**Calculated maximum atomic spin moment, density of states near the Fermi level and degree of spin polarisation near the Fermi level for crystals of two elements**

The table lists 16 crystals of two elements with their maximum atomic spin moment, density of states near the Fermi level and degree of spin polarisation near the Fermi level. All values were calculated with PBE in SIESTA 5.4.2. Before these calculations, all structures were relaxed with PBEsol.

```
crystal             max. spin moment of an atom (μB)  DOS within 0.2 eV of the Fermi level (states/eV per atom)  degree of spin polarisation (%)
Ni6Pt (C2/m)                                   0.684                                                      1.588                               77
Ni2Pd (Immm)                                   0.744                                                      1.592                               82
NiPd (R-3m)                                    0.815                                                      1.549                               79
MnP (NiAs type)                                1.429                                                      0.792                                4
CoCu3 (Pmm2)                                   1.481                                                      0.836                               58
Mn3Ge (Cu3Au type)                             1.778                                                      1.106                               54
Co3Pd (Pmmm)                                   1.784                                                      1.005                               74
VGa3 (Pm-3n)                                   2.170                                                      0.832                               34
MnGa (P4/mmm)                                  2.467                                                      0.450                               27
Fe4Ni (C2/m)                                   2.522                                                      0.889                               39
Fe3Ni2 (C2/m)                                  2.580                                                      1.007                               59
Fe3Rh (Fm-3m)                                  2.842                                                      0.527                               14
Fe4N (Pm-3m)                                   2.913                                                      1.065                               43
Fe4P (Pm-3m)                                   3.209                                                      0.971                               68
FePt3 (Cu3Au type)                             3.244                                                      1.030                               35
MnCu3 (Pmmm)                                   3.428                                                      0.541                               49
```

Of all entries, Ni2Pd has the highest density of states near the Fermi level (1.592 states/eV per atom). At the other end stands MnGa, with 0.450 states/eV per atom. On the whole, the density of states near the Fermi level is higher where the degree of spin polarisation near the Fermi level is higher. This is a tendency, not a law. Not every pair follows this. CoCu3 has a degree of spin polarisation near the Fermi level of 58 %, and FePt3 one of 35 %. The density of states near the Fermi level of CoCu3 is lower, however, at 0.836 states/eV per atom compared with 1.030 states/eV per atom.